The band gaps of crystals that contain magnesium

Using Quantum ESPRESSO 7.5 at the rSCAN level, the band gaps were worked out for 12 crystals that contain magnesium, as the table shows. All crystal structures had been relaxed beforehand using r2SCAN. The mean atomic mass in the table was not a result of the calculations. It followed directly from the chemical formula.

```
crystal               band gap (eV)  mean atomic mass (u)
MgHfO3 (R3c)                  5.548                    50
Sr2MgWO6 (I4/m)               3.053                    48
MgZnCdO3 (Cm)                 1.204                    42
MgZn3O4 (P3m1)                1.711                    36
MgZnO2 (P3m1)                 2.337                    30
SrMgTi2O6 (I4mm)              3.115                    30
Mg5CdO6 (Cm)                  2.618                    27
Mg2Si (antifluorite)          0.380                    26
MgZnSi2O6 (C2/c)              4.704                    24
MgO (rock salt)               5.625                    20
Mg3BN3 (P4/mmm)               0.746                    18
MgB2C2 (Pnnm)                 1.585                    14
```

At one end of the range was MgO, with a band gap of 5.625 eV. At the other was Mg2Si, with 0.380 eV. There was no obvious pattern connecting the band gap to the mean atomic mass in this set. The mean band gap was 3.324 eV for the 9 crystals that contain oxygen and 0.904 eV for the remainder.